The table below lists the minimum direct gap, formation energy and volume per atom of 13 crystals of two elements. I calculate all values with PBEsol+D3(BJ) in VASP.

| crystal | structure | minimum direct gap (eV) | formation energy (eV/atom) | volume per atom (Å³) |
|---|---|---|---|---|
| SiO2 | I-4 | 5.9 | -2.8759 | 15.5 |
| BeO | wurtzite | 7.6 | -2.8612 | 6.8 |
| BeO | zinc blende | 7.6 | -2.8546 | 6.8 |
| BeO | P4_2/mnm | 7.2 | -2.8361 | 7.0 |
| BeO | rock salt | 8.9 | -2.4612 | 5.8 |
| GeO2 | R32 | 3.0 | -1.5568 | 19.0 |
| SnO2 | R32 | 2.2 | -1.3135 | 25.4 |
| CdCl2 | R-3m | 3.6 | -1.1757 | 23.5 |
| CO2 | I-4m2 | 8.0 | -1.0664 | 8.0 |
| CO2 | R32 | 6.2 | -0.9414 | 9.1 |
| SnS2 | CdI2 type | 1.6 | -0.6081 | 21.2 |
| SnC | wurtzite | 1.0 | 0.7036 | 15.8 |
| SnC | zinc blende | 0.8 | 0.7085 | 15.8 |

- SnC (zinc blende) has the smallest minimum direct gap, 0.8 eV, and BeO (rock salt) the largest, 8.9 eV.
- Crystals with a larger minimum direct gap mostly have a smaller volume per atom, though not without exception.
- Against this tendency, CdCl2 has a larger minimum direct gap than SnC (wurtzite) (3.6 eV against 1.0 eV) and yet a larger volume per atom (23.5 Å³ against 15.8 Å³).
- The crystals that contain tin (4 of them) have a mean minimum direct gap of 1.4 eV, the others one of 6.4 eV.